## Phonon-limited resistivities at 300 K for crystals that contain nickel

This table collects calculated phonon-limited resistivities at 300 K for 19 crystals that contain nickel, obtained with PBEsol as implemented in the unnamed code. The mean atomic mass is not a result of the calculations but follows directly from the formula.

| crystal | structure | mean atomic mass (u) | resistivity from phonons at 300 K (μΩ cm) |
|---|---|---|---|
| NbNiGe | P6_3mc | 74.7 | 56.44 |
| Ni3Sb | P6_3/mmc | 74.5 | 16.78 |
| ZrNi2Sb | P6_3/mmc | 82.6 | 53.91 |
| BaNi2P2 | I4/mmm | 63.3 | 29.69 |
| Al2Ni | P-62m | 37.6 | 18.34 |
| Ni3Sn | P6_3/mmc | 73.7 | 10.95 |
| Al5Ni | I4/mcm | 32.3 | 12.34 |
| NiPtGe2 | Pmc2_1 | 99.8 | 18.54 |
| TiNiSi2 | Pmn2_1 | 40.7 | 43.79 |
| NiW2B2 | Immm | 89.6 | 24.06 |
| CaNi2Si2 | I4/mmm | 42.7 | 12.65 |
| AlNi | WC type | 42.8 | 4.77 |
| AlNi | P2_13 | 42.8 | 20.54 |
| NiPdGe2 | Pmc2_1 | 77.6 | 14.73 |
| NiPtSi2 | Pmn2_1 | 77.5 | 15.50 |
| In4NiCu | P4/mmm | 96.9 | 5.10 |
| Al3NiRh2 | P4/mmm | 57.6 | 10.15 |
| Al3CoNi2 | P-3m1 | 42.9 | 8.71 |
| Al3NiRu2 | P4/mmm | 57.0 | 11.15 |

At 56.44 μΩ cm, the phonon-limited resistivity at 300 K of NbNiGe is the highest in the table, while AlNi (WC type) has the lowest, 4.77 μΩ cm. Between phonon-limited resistivity at 300 K and mean atomic mass, the table shows no evident trend. Although the phonon-limited resistivity at 300 K of Al2Ni (18.34 μΩ cm) is close to that of NiPtGe2 (18.54 μΩ cm), their mean atomic mass differs clearly, at 37.6 u and 99.8 u.